**Table of volume per atom and density for crystals of space group R-3m**

This table holds calculated volume per atom and density for 12 crystals of space group R-3m. I ran the calculations in VASP 6.6.1 at the PBE level. I did not calculate the mean atomic mass. It follows directly from the formula of each crystal.

```
crystal	mean atomic mass (u)	volume per atom (Å³)	density (g/cm³)
LiTaO2	54.97	9.68	9.4
Al2GaN3	27.62	11.54	4.0
TiGe	60.25	16.44	6.1
Li3Se2	35.75	19.92	3.0
B2Te3	80.88	21.51	6.2
RbKF2	40.64	21.75	3.1
SiGe	50.36	21.98	3.8
AsSe2	77.62	24.46	5.3
Sn2Pb3Se5	125.39	29.18	7.1
AsTe5	118.82	32.49	6.1
RbNa3Te2	68.27	37.11	3.1
GaSb3	108.75	37.97	4.8
```

As a rule, the volume per atom and the mean atomic mass rise together in this table, though not in every case. I note Li3Se2 and LiTaO2 as one departure from the rule. The volume per atom of Li3Se2 (19.92 Å³) is larger than that of LiTaO2 (9.68 Å³), and still its mean atomic mass, 35.75 u, is lower than 54.97 u. The volume per atom of GaSb3, 37.97 Å³, is the largest in the table, and that of LiTaO2, 9.68 Å³, is the smallest. Separating out the 3 crystals that contain tellurium gives a mean volume per atom of 30.37 Å³ for them and 21.44 Å³ for the rest.